Calculations with SevenNet-l3i5+D3(BJ) in SevenNet 0.13.0 give the density and shear modulus of the 19 crystals that contain bismuth shown in the table.

| crystal | density (g/cm³) | shear modulus (GPa) |
|---|---|---|
| InBi2SbTe4S2 (Pm) | 7.049 | 16.36 |
| Bi2Sb2TeSe3S2 (Cm) | 6.638 | 15.11 |
| TaBi2AsO8 (P2/c) | 7.354 | 34.90 |
| Y4NbBi2SbO14 (C2/m) | 6.540 | 73.83 |
| BiSb3Te4Se2 (Pm) | 6.907 | 16.03 |
| Bi4Se3S3 (P2/m) | 7.244 | 15.39 |
| Bi4Te2SeS3 (Pm) | 7.327 | 13.22 |
| Bi4SeS5 (Pm) | 6.967 | 18.04 |
| Mg3Bi2S2Cl8 (C2/m) | 3.781 | 10.57 |
| Bi2PICl2 (Pmn2_1) | 5.830 | 8.39 |
| BiSbTe3 (P2/m) | 7.290 | 16.09 |
| Ca8BiAs3O2 (Amm2) | 4.012 | 28.35 |
| Bi2Sb2Te3Se3 (Cm) | 7.031 | 15.46 |
| Hg3Bi2S2Cl8 (C2/m) | 5.665 | 9.71 |
| Bi2Sb2Te5Se (Pm) | 7.218 | 15.69 |
| BiSb3S6 (R3m) | 5.415 | 21.09 |
| GeSn3Bi4O14 (R-3m) | 8.374 | 67.74 |
| GeSnBi4Te8 (Cm) | 7.514 | 16.41 |
| Li9Bi2Sb (Immm) | 4.797 | 17.78 |

Among these crystals the density is highest for GeSn3Bi4O14 (8.374 g/cm³) and lowest for Mg3Bi2S2Cl8 (3.781 g/cm³). The table shows no clear relation between shear modulus and density. The shear modulus of Bi4SeS5 (18.04 GPa) is close to that of Li9Bi2Sb (17.78 GPa), while the density is 6.967 g/cm³ and 4.797 g/cm³ respectively.

Some of these crystals exist only on paper, and calculations of this kind cannot show whether all of them can be made.